**Computed Fermi velocity, density of states near the Fermi level and density of crystals that contain oxygen**

The table lists Fermi velocity, density of states near the Fermi level and density for 11 crystals that contain oxygen. We compute every value with AM05, running SIESTA.

```
crystal  structure  mean Fermi velocity (×10⁵ m/s)  DOS within 0.2 eV of the Fermi level (states/eV per atom)  density (g/cm³)
CdCuO2      P4/mmm                             5.8                                                       0.21              7.6
BeNiO2        P3m1                             1.1                                                       0.27              4.9
LiVO2         R-3m                             2.9                                                       0.53              4.5
CoPtO2        R-3m                             5.4                                                       0.21             11.8
LiInO       P4/mmm                             7.3                                                       0.15              5.6
LiWO2         R-3m                             7.4                                                       0.22             10.3
CuPbO2      P4/mmm                             4.3                                                       0.38              9.3
CuO       P4_2/mmc                             3.0                                                       0.54              6.2
LiMoO2        R-3m                             6.7                                                       0.25              6.3
LiO       P4_2/mmc                             4.3                                                       0.40              1.8
LiTiO2        R-3m                             3.8                                                       0.40              4.0
```

CuO has the highest density of states near the Fermi level in the table, 0.54 states/eV per atom, and LiInO has the lowest, 0.15 states/eV per atom. The table shows a clear tendency. Crystals whose density of states near the Fermi level is higher mostly have a Fermi velocity that is lower. One exception shows up with LiO and BeNiO2: LiO has the higher density of states near the Fermi level (0.40 states/eV per atom against 0.27 states/eV per atom), and still its Fermi velocity is higher, 4.3 ×10⁵ m/s against 1.1 ×10⁵ m/s.